### Computed density and mean nearest-neighbour distance for a set of crystals of four elements

Using UPET at the PET-MAD-S 1.6 level, we calculated the density and mean nearest-neighbour distance of 12 crystals of four elements. The results are tabulated below. The mean atomic mass is derived from the formula alone and is included for reference.

| crystal | structure | mean atomic mass (u) | density (g/cm³) | mean nearest-neighbour distance (Å) |
|---|---|---|---|---|
| BaPd2AsP | P4mm | 91 | 7.0 | 2.658 |
| SnBiSbTe4 | C2/m | 137 | 7.0 | 3.042 |
| LiAg3H4F8 | R-3m | 30 | 4.1 | 1.424 |
| NbGaPb2O6 | P4/mmm | 67 | 8.9 | 2.115 |
| Ti4MoC2N3 | R3m | 35 | 5.9 | 2.119 |
| ZrTiTaN3 | P-3m1 | 60 | 9.3 | 2.187 |
| HfNbWN3 | Imm2 | 83 | 12.6 | 2.162 |
| Ta3NbAs3P | C2 | 111 | 10.9 | 2.573 |
| Li2WSnO6 | P4/m | 41 | 6.1 | 2.002 |
| Zr2HfGeO8 | P1 | 47 | 6.9 | 1.944 |
| YAl2GaN4 | C2/m | 34 | 5.5 | 2.046 |
| GaInAu2O4 | C2/m | 80 | 10.0 | 2.040 |

On the whole, the mean atomic mass tends to rise with the mean nearest-neighbour distance. For Ti4MoC2N3 and GaInAu2O4 the pattern is reversed: Ti4MoC2N3 has the larger mean nearest-neighbour distance (2.119 Å vs 2.040 Å) but the lower mean atomic mass (35 u vs 80 u). A second departure from the trend is found for YAl2GaN4 and Zr2HfGeO8. Although the mean nearest-neighbour distance of YAl2GaN4 is larger (2.046 Å compared with 1.944 Å), its mean atomic mass is lower, at 34 u against 47 u for Zr2HfGeO8. YAl2GaN4 and GaInAu2O4 have almost the same mean nearest-neighbour distance (2.046 Å and 2.040 Å) but clearly different values of mean atomic mass (34 u and 80 u). The largest mean nearest-neighbour distance in the table belongs to SnBiSbTe4, at 3.042 Å, and the smallest to LiAg3H4F8, at 1.424 Å.